# Crystals that contain copper: band gap, volume per atom and transverse speed of sound

This memo covers 8 crystals that contain copper. Their band gap, volume per atom and transverse speed of sound were calculated with the unnamed code using HSEsol, and the results are tabulated below.

| crystal | structure | band gap (eV) | volume per atom (Å³) | transverse speed of sound (km/s) |
|---|---|---|---|---|
| CuPd2Sn | P4/mmm | 0.0 | 14.94 | 2.26 |
| InCuSn | half-Heusler | 0.0 | 20.94 | 1.86 |
| MgScCu2 | Heusler | 0.0 | 15.94 | 2.75 |
| Ga2Cu2Se3S | C2 | 1.6 | 20.56 | 2.53 |
| ZnGa2CdCu2S6 | P1 | 1.7 | 19.44 | 2.70 |
| GaCuSeS | Cc | 1.8 | 19.78 | 2.65 |
| ZnGaCuS3 | Cm | 1.8 | 18.68 | 2.92 |
| Ga2Cu2SeS3 | C2 | 2.0 | 19.03 | 2.80 |

For transverse speed of sound, the extremes are ZnGaCuS3 at 2.92 km/s and InCuSn at 1.86 km/s, the former being the highest and the latter the lowest in the table. On the whole, crystals with a higher transverse speed of sound also have a larger band gap.

Compare MgScCu2 with Ga2Cu2Se3S: transverse speed of sound 2.75 km/s against 2.53 km/s, band gap 0.0 eV against 1.6 eV. Here the higher transverse speed of sound comes with a smaller band gap, contrary to the tendency. For the 5 entries that contain sulfur, the mean transverse speed of sound is 2.72 km/s. The remaining entries have a mean of 2.29 km/s.